Electron affinity and band gap of films that contain oxygen

The table below lists the electron affinity and band gap of 13 films that contain oxygen, as calculated with vdW-DF2 in SIESTA. All structures used here were previously relaxed with PBEsol.

| crystal | crystal structure | film | electron affinity (eV) | band gap (eV) |
|---|---|---|---|---|
| Mg5ZnO6(100) | C2/m | 6.3 Å | 2.003 | 3.255 |
| KIO3(010) | P2_1/m | 12.7 Å | 2.944 | 3.374 |
| ZrHfO4(001) | P2_1/c | 10.7 Å | 3.284 | 3.415 |
| MgSiO3(100) | – | 10 Å, Si at the surface | 3.600 | 3.184 |
| YTaO4(010) | P2/c | 10.8 Å | 3.664 | 4.099 |
| Sc2O3(0001) | R-3c | 7.1 Å | 3.822 | 4.814 |
| MgGeO3(001) | C2/c | 5.1 Å | 4.105 | 2.725 |
| Pb2O3(010) | Cmcm | 16.6 Å | 4.253 | 1.092 |
| Mg2SiGeO6(100) | – | 10 Å, Ge at the surface | 4.398 | 2.577 |
| LuVO4(001) | I4_1/a | 11.0 Å | 5.110 | 2.530 |
| ZnCd2HgO4(11-20) | P3m1 | 6.9 Å | 5.115 | 0.810 |
| CdSnO3(0001) | R-3 | 15.0 Å | 5.170 | 1.442 |
| Ga2O3(100) | C2/m | 11.9 Å | 5.267 | 2.135 |

The band gap ranges from 0.810 eV for ZnCd2HgO4(11-20) to 4.814 eV for Sc2O3(0001). A tendency can be seen for the electron affinity to be smaller in those crystals whose band gap is larger. An exception is Sc2O3(0001) compared with Mg5ZnO6(100): its band gap is larger, 4.814 eV against 3.255 eV, yet its electron affinity, 3.822 eV, is larger than the 2.003 eV of Mg5ZnO6(100).